# Computed density, volume per atom and minimum direct gap for a set of crystals of space group P-3m1

The following table gives 6 crystals of space group P-3m1 together with their density, volume per atom and minimum direct gap, as obtained from PBE+D3(BJ) calculations run in GPAW. Unlike the other columns, the mean atomic mass needs no calculation of this kind, since it is fixed by the formula.

| crystal | density (g/cm³) | volume per atom (Å³) | minimum direct gap (eV) | mean atomic mass (u) |
|---|---|---|---|---|
| ZrSn2S6 | 4.34 | 22.15 | 1.466 | 58 |
| Zn2In2S5 | 4.99 | 19.26 | 0.360 | 58 |
| ZrP2H2O6 | 2.97 | 12.75 | 4.292 | 23 |
| Li2Mg2Pb2O5 | 7.10 | 11.83 | 0.546 | 51 |
| Mg3H4Se5 | 3.63 | 17.97 | 2.504 | 39 |
| HfSn3S8 | 4.89 | 22.37 | 0.620 | 66 |

Of all the crystals in the table, ZrP2H2O6 has the largest minimum direct gap, at 4.292 eV, and Zn2In2S5 the smallest minimum direct gap, at 0.360 eV. Crystals with a larger minimum direct gap tend to have a lower density, although the trend is not strict. Look at Li2Mg2Pb2O5 and Zn2In2S5 to see that the rule is not strict: Li2Mg2Pb2O5 has a larger minimum direct gap (0.546 eV against 0.360 eV), but a higher density (7.10 g/cm³ against 4.99 g/cm³). The 3 crystals that contain sulfur have a mean minimum direct gap of 0.815 eV, while the rest average 2.447 eV.